The table lists the outward shift of the neighbours and maximum shift of a host atom of 12 point defects in crystals that contain aluminium, calculated with MACE-MPA-0 in MACE 0.3.16.

| crystal | crystal structure | defect | mean outward shift of neighbours (Å) | max. shift of a host atom (Å) |
|---|---|---|---|---|
| LuAl8Cu4 | I4/mmm | Al-on-Cu antisite, cell of 26 atoms | 0.042 | 0.06 |
| Al5Cu | P-3m1 | Al vacancy (site 2 of 3), cell of 23 atoms | -0.029 | 0.06 |
| Al2In2AsP3 | Amm2 | In-on-Al antisite (next to 4 P), cell of 32 atoms | 0.144 | 0.15 |
| AlIn5As6 | Cm | In-on-As antisite (site 5 of 6), cell of 24 atoms | 0.091 | 0.18 |
| CeAl2 | cubic Laves | Ce-on-Al antisite, cell of 24 atoms | 0.129 | 0.14 |
| TiAlCu6 | Pmm2 | Cu-on-Al antisite, cell of 32 atoms | -0.009 | 0.03 |
| Li5AlAgSn | R3m | Ag-on-Sn antisite, cell of 32 atoms | 0.002 | 0.07 |
| Al4SbAs2P | Pm | As vacancy (site 1 of 2), cell of 31 atoms | -0.382 | 0.51 |
| AlGa4As5 | R3m | Ga-on-As antisite (site 1 of 5), cell of 30 atoms | -0.005 | 0.02 |
| AlGa2As3 | Cmc2_1 | Ga-on-Al antisite, cell of 36 atoms | 0.011 | 0.01 |
| Al4NiRhRu2 | Pmm2 | Rh vacancy, cell of 31 atoms | -0.028 | 0.08 |
| Al2Pt | antifluorite | Pt vacancy, cell of 47 atoms | -0.052 | 0.05 |

The table shows no clear relation between outward shift of the neighbours and maximum shift of a host atom. Of the crystals listed, the In-on-Al antisite in Al2In2AsP3 has the largest outward shift of the neighbours, 0.144 Å, and the As vacancy in Al4SbAs2P has the smallest, -0.382 Å.